The table below lists the Debye temperature and lattice parameter a of 9 crystals of space group Amm2 that contain platinum. All values were calculated with PET-OMAD-S in UPET.

| crystal | elastic Debye temperature (K) | a (Å) |
|---|---|---|
| SrHfPt2 | 183 | 4.4780 |
| La2Hg3Pt3 | 161 | 4.5628 |
| LaHfPt2 | 181 | 4.5312 |
| Lu3In2Pt3Sn | 216 | 3.7372 |
| CaHfPt2 | 213 | 4.4420 |
| Lu3InPt3Sn2 | 223 | 3.8224 |
| PdPtSi | 267 | 3.5097 |
| Cu3AgPt2 | 272 | 3.8763 |
| BaHfPt2 | 128 | 4.1927 |

The Debye temperature is highest for Cu3AgPt2 (272 K). It is lowest for BaHfPt2 (128 K). The Debye temperature and the lattice parameter a broadly run in opposite directions. Compare SrHfPt2 with BaHfPt2. The Debye temperature is 183 K for SrHfPt2 and 128 K for BaHfPt2. The lattice parameter a, however, is 4.4780 Å for SrHfPt2 and 4.1927 Å for BaHfPt2, so it is larger for SrHfPt2. A further exception appears when Cu3AgPt2 is compared with Lu3In2Pt3Sn. Here Cu3AgPt2 shows the higher Debye temperature (272 K against 216 K). Yet its lattice parameter a of 3.8763 Å is larger than the 3.7372 Å found for Lu3In2Pt3Sn. Down the group, the Debye temperature decreases without interruption: CaHfPt2 213 K, SrHfPt2 183 K, BaHfPt2 128 K.